Films with (0001) faces: mean nearest-neighbour distance, work function and surface energy

Calculations with LDA, performed in VASP, provide the mean nearest-neighbour distance, work function and surface energy of the 12 films with (0001) faces gathered in the following table.

| crystal | crystal structure | film | mean nearest-neighbour distance (Å) | work function (eV) | surface energy (J/m²) |
|---|---|---|---|---|---|
| GaP(0001) | R-3m | 12.6 Å | 2.301 | 4.69 | 1.670 |
| Ti3AgS3(0001) | P6_3/mmc | 6.7 Å | 2.344 | 4.19 | 1.068 |
| Al3Ni2(0001) | P-3m1 | 14.8 Å | 2.394 | 4.49 | 1.914 |
| MoSi2(0001) | P6_222 | 8.8 Å | 2.475 | 4.47 | 2.369 |
| Ni3Sn(0001) | P6_3/mmc | 8.4 Å | 2.485 | 5.06 | 1.795 |
| In3Ni2(0001) | P-3m1 | 10.5 Å | 2.592 | 4.37 | 1.305 |
| Te(0001) | P3_121 | 4.0 Å | 2.593 | 4.32 | 0.701 |
| Ti(0001) | hcp | 20.4 Å | 2.748 | 4.66 | 2.227 |
| Hf(0001) | P6/mmm | 7.1 Å | 2.830 | 3.48 | 1.994 |
| Mg3Sn(0001) | P6_3/mmc | 12.8 Å | 3.060 | 3.76 | 0.589 |
| La3Sc(0001) | P6_3/mmc | 8.5 Å | 3.355 | 3.40 | 1.008 |
| Pb(0001) | hcp | 17.5 Å | 3.394 | 4.06 | 0.415 |

Among these crystals, Ni3Sn(0001) has the largest work function, at 5.06 eV, while La3Sc(0001) has the smallest, at 3.40 eV. Crystals with a larger mean nearest-neighbour distance tend to have a smaller work function. Not every pair follows this pattern. Although Ti(0001) has a larger mean nearest-neighbour distance than Ti3AgS3(0001), 2.748 Å versus 2.344 Å, its work function of 4.66 eV is larger than that of Ti3AgS3(0001), which is 4.19 eV. For the 3 entries that contain nickel, the mean work function comes to 4.64 eV. The other entries average 4.11 eV.